**Table of volume per atom and maximum zone-centre phonon frequency without LO shift for crystals that contain phosphorus**

In this exercise we look at 7 crystals that contain phosphorus. Their volume per atom and maximum zone-centre phonon frequency without LO shift were calculated with RPBE+D3, using VASP 6.6.1, and are listed in the table. The mean atomic mass is not a result of the calculations. It follows directly from the formula.

<table>
<tr><th>crystal</th><th>mean atomic mass (u)</th><th>volume per atom (Å³)</th><th>max. phonon at Γ, no LO shift (cm⁻¹)</th></tr>
<tr><td>GaP (zinc blende)</td><td>50</td><td>20.6</td><td>347.84</td></tr>
<tr><td>InBP2 (P-4m2)</td><td>47</td><td>17.9</td><td>638.28</td></tr>
<tr><td>GaBP2 (P-4m2)</td><td>36</td><td>15.7</td><td>673.08</td></tr>
<tr><td>InB3P4 (P-43m)</td><td>34</td><td>14.9</td><td>642.44</td></tr>
<tr><td>AlP (zinc blende)</td><td>29</td><td>20.6</td><td>434.22</td></tr>
<tr><td>AlP (wurtzite)</td><td>29</td><td>20.6</td><td>432.51</td></tr>
<tr><td>AlBP2 (P-4m2)</td><td>25</td><td>15.9</td><td>664.79</td></tr>
</table>

In most cases, a crystal with a larger volume per atom has a lower maximum zone-centre phonon frequency without LO shift. GaBP2 goes against this tendency. Its volume per atom is larger than that of InB3P4 (15.7 Å³ against 14.9 Å³), yet its maximum zone-centre phonon frequency without LO shift, 673.08 cm⁻¹, is higher than the 642.44 cm⁻¹ of InB3P4. The maximum zone-centre phonon frequency without LO shift ranges from 347.84 cm⁻¹ for GaP to 673.08 cm⁻¹ for GaBP2. The series AlBP2 664.79 cm⁻¹, GaBP2 673.08 cm⁻¹, InBP2 638.28 cm⁻¹ replaces one element by the next in its group, yet the maximum zone-centre phonon frequency without LO shift rises at some steps and falls at others. Grouping the crystals helps here: the 4 that contain boron have a mean maximum zone-centre phonon frequency without LO shift of 654.65 cm⁻¹, the rest a mean of 404.86 cm⁻¹.